## Calculated effective electron mass, isotopically pure lattice thermal conductivity at 300 K and mean nearest-neighbour distance for crystals that contain gallium

The table below lists the effective electron mass, isotopically pure lattice thermal conductivity at 300 K and mean nearest-neighbour distance of 6 crystals that contain gallium. All values were calculated with PBEsol in VASP 6.6.1.

| crystal | structure | electron mass (mₑ) | lattice thermal conductivity at 300 K, single isotopes (W/(m K)) | mean nearest-neighbour distance (Å) |
|---|---|---|---|---|
| Ga2InAsP2 | P3m1 | 0.056 | 30.2 | 2.4129 |
| Ga2HgS4 | I-4 | 0.184 | 3.1 | 2.3222 |
| GaAlAs2 | R3m | 0.061 | 35.4 | 2.4552 |
| ScGaN2 | R3m | 0.220 | 54.5 | 1.9876 |
| Sc2GaInN4 | R-3m | 0.590 | 6.8 | 2.2156 |
| Ga5As4P | Imm2 | 0.041 | 28.0 | 2.4129 |

I found that a larger effective electron mass usually went together with a smaller mean nearest-neighbour distance. The trend was broken by GaAlAs2 and Ga5As4P: although the effective electron mass of GaAlAs2 (0.061 mₑ) was larger than that of Ga5As4P (0.041 mₑ), its mean nearest-neighbour distance (2.4552 Å) was larger than that of Ga5As4P (2.4129 Å). The 3 crystals that contain arsenic had a mean effective electron mass of 0.053 mₑ, while the mean for the remaining crystals was 0.331 mₑ.